**Work function and density of states near the Fermi level of films with (10-10) faces that contain nitrogen**

The table lists work function and density of states near the Fermi level for 7 films with (10-10) faces that contain nitrogen. All values were calculated with optB88-vdW in CP2K. The geometries used here come from a prior PBE relaxation.

```
crystal          crystal structure    film  work function (eV)  DOS within 0.2 eV of the Fermi level (states/eV per atom)
ZrHf2CN2(10-10)              P-3m1  11.3 Å                4.03                                                        0.3
Ti3CN2(10-10)                P-3m1   7.9 Å                4.15                                                        0.4
Ti2NbCN2(10-10)              P-3m1  10.6 Å                4.11                                                        0.4
TaMoN2(10-10)                P-3m1   7.5 Å                4.62                                                        0.5
NbN(10-10)               NiAs type  10.3 Å                3.77                                                        0.5
ZrTa2N3(10-10)               P-62m   4.6 Å                5.15                                                        0.5
Ti2CN(10-10)                 P-3m1  10.4 Å                3.34                                                        0.6
```

Knowing the density of states near the Fermi level of a crystal here says little about its work function.